# Crystals of the CsCl type and their calculated static permittivity and volume per atom

The following table summarises the static permittivity and volume per atom of 6 crystals of the CsCl type, each calculated with PBEsol as implemented in Quantum ESPRESSO.

```
crystal  static relative permittivity  volume per atom (Å³)
CsF                                19                22.957
AgCl                               26                18.465
CsI                                 8                45.744
KCl                                 8                25.859
CsH                                14                25.790
RbCl                                8                29.257
```

The volume per atom ranges from 18.465 Å³ for AgCl to 45.744 Å³ for CsI. In most cases, a larger volume per atom goes together with a lower static permittivity.